Summary of band gap, lattice parameter b and lattice parameter a for crystals of space group P1 that contain germanium

Calculations with GFN1-xTB in tblite gave the band gap, lattice parameter b and lattice parameter a listed here for 8 crystals of space group P1 that contain germanium.

```
crystal,band gap (eV),b (Å),a (Å)
Si4GeSnN8,2.367,5.86,5.82
Si16Ge3C,0.319,7.83,6.74
HfSi4GeN8,2.279,5.93,5.86
Si6GeSn,0.198,9.03,8.06
Si9Ge3N16,3.970,8.09,5.82
Si8GeSnC10,1.934,6.39,5.53
ZrSi4GeN8,2.033,5.89,5.86
SiGe,0.000,6.06,5.94
```

The smallest lattice parameter a in the table belonged to Si8GeSnC10 (5.53 Å), the largest to Si6GeSn (8.06 Å). On the whole, the lattice parameter a fell as the band gap rose, though not in every case. This did not hold for HfSi4GeN8 and Si8GeSnC10. HfSi4GeN8 had a larger band gap (2.279 eV, against 1.934 eV for Si8GeSnC10), and yet its lattice parameter a was larger: 5.86 Å against 5.53 Å.